Listed here are 13 crystals that contain nickel with their density, shear modulus, volume per atom and bulk modulus, each obtained from an EAM calculation in LAMMPS.

| crystal | structure | density (g/cm³) | shear modulus (GPa) | volume per atom (Å³) | bulk modulus (GPa) |
|---|---|---|---|---|---|
| FeCo2Ni2Pd3 | Pm | 9.953 | 52.20 | 12.729 | 164.9 |
| Fe4CoNiPt2 | Pmmm | 12.773 | 41.61 | 11.882 | 168.1 |
| NiCu7 | Cmmm | 8.920 | 54.30 | 11.716 | 136.4 |
| Fe4CoNi2Cu | P4/mmm | 8.356 | 46.38 | 11.507 | 136.1 |
| Fe3Co2Ni6Pd | Pm | 8.952 | 57.08 | 11.500 | 153.9 |
| Fe2NiCu | P4/mmm | 8.338 | 45.28 | 11.647 | 132.2 |
| Fe3CoNi4 | Pm | 8.537 | 52.86 | 11.214 | 144.0 |
| Co2NiCuPt2 | Pmn2_1 | 14.456 | 54.32 | 12.067 | 195.9 |
| Fe3CoNi8 | Pmmm | 8.664 | 67.78 | 11.117 | 159.3 |
| Co2Ni2Pd3Pt | Amm2 | 11.974 | 58.68 | 12.994 | 185.6 |
| CoNiCuPd | Pmm2 | 9.666 | 47.39 | 12.351 | 144.3 |
| FeCoNiPd | P31m | 9.451 | 45.61 | 12.294 | 151.8 |
| NiPd2Pt2 | Cm | 15.702 | 66.16 | 13.996 | 252.7 |

- With some exceptions, the crystals whose density is higher also show a higher bulk modulus.
- Against this trend, CoNiCuPd has a higher density than Fe3CoNi8 (9.666 g/cm³ and 8.664 g/cm³), but its bulk modulus of 144.3 GPa is lower than the 159.3 GPa of Fe3CoNi8.
- On average, the density comes to 13.726 g/cm³ for the 4 crystals that contain platinum, against 8.982 g/cm³ for the rest.
- The highest density in the table belongs to NiPd2Pt2, at 15.702 g/cm³, and the lowest to Fe2NiCu, at 8.338 g/cm³.